The table lists 12 crystals of two elements together with their volume per atom and density, calculated with B3LYP in VASP. Unlike the other columns, the mean atomic mass is obtained from the formula and not from calculation.

```
crystal    structure  volume per atom (Å³)  density (g/cm³)  mean atomic mass (u)
NaCl       rock salt                 23.04              2.1                    29
TiAl       CsCl type                 16.29              3.8                    37
BN       zinc blende                  5.91              3.5                    12
KCl        rock salt                 32.82              1.9                    37
SnSe     zinc blende                 40.11              4.1                    99
MgO          WC type                  9.76              3.4                    20
GaAs       rock salt                 20.28              5.9                    72
InP        rock salt                 21.80              5.6                    73
PbSe       rock salt                 31.15              7.6                   143
PbTe       rock salt                 36.95              7.5                   167
GaN      zinc blende                 11.75              5.9                    42
LiCl       rock salt                 17.29              2.0                    21
```

The density ranges from 1.9 g/cm³ for KCl to 7.6 g/cm³ for PbSe. The density and the mean atomic mass tend to rise together across the table. An exception is BN compared with KCl. Although BN has the higher density, 3.5 g/cm³ against 1.9 g/cm³, its mean atomic mass of 12 u is lower than the 37 u of KCl. Density equals mean atomic mass over volume per atom. The volume per atom is 32.82 Å³ for KCl and 5.91 Å³ for BN, and the larger volume of KCl more than compensates for its heavier atoms. That is why KCl is the less dense crystal. The 3 crystals that contain chlorine have a mean density of 2.0 g/cm³. For the remaining crystals the mean is 5.3 g/cm³.